The table below gives mean nearest-neighbour distance, elastic constant C12 and elastic constant C11 for 9 crystals that contain hydrogen, calculated with PBE using GPAW 26.7.0.

| crystal | structure | mean nearest-neighbour distance (Å) | C12 (GPa) | C11 (GPa) |
|---|---|---|---|---|
| Zr3TiH8 | I4/mmm | 1.9951 | 141.45 | 159 |
| Sr2AsH | P4/mmm | 2.7287 | 27.85 | 78 |
| NaH | rock salt | 2.4138 | 13.05 | 44 |
| YHF2 | P4/mmm | 2.1517 | 12.64 | 204 |
| Rb2KScH6 | Fm-3m | 2.3058 | 8.10 | 40 |
| RbNaHI | P4mm | 2.6825 | 5.06 | 23 |
| RbH | rock salt | 3.0222 | 5.05 | 25 |
| CsNaHI | P4mm | 2.7149 | 5.01 | 20 |
| YH3 | ReO3 type | 2.1229 | 3.90 | 99 |

Of the crystals listed, RbH has the largest mean nearest-neighbour distance (3.0222 Å) and Zr3TiH8 the smallest (1.9951 Å). The mean nearest-neighbour distance and the elastic constant C11 mostly move in opposite directions: a larger mean nearest-neighbour distance usually comes with a lower elastic constant C11. Sr2AsH and Rb2KScH6 are an example where the tendency fails: the mean nearest-neighbour distance of Sr2AsH is larger (2.7287 Å against 2.3058 Å), and still its elastic constant C11, 78 GPa, is higher than the 40 GPa found for Rb2KScH6. Likewise, the mean nearest-neighbour distance of RbH (3.0222 Å) is larger than the mean nearest-neighbour distance of CsNaHI (2.7149 Å), whereas the elastic constant C11 of RbH (25 GPa) is higher than that of CsNaHI (20 GPa). YHF2 and YH3 have nearly the same mean nearest-neighbour distance (2.1517 Å and 2.1229 Å) but clearly different elastic constants C11: 204 GPa and 99 GPa.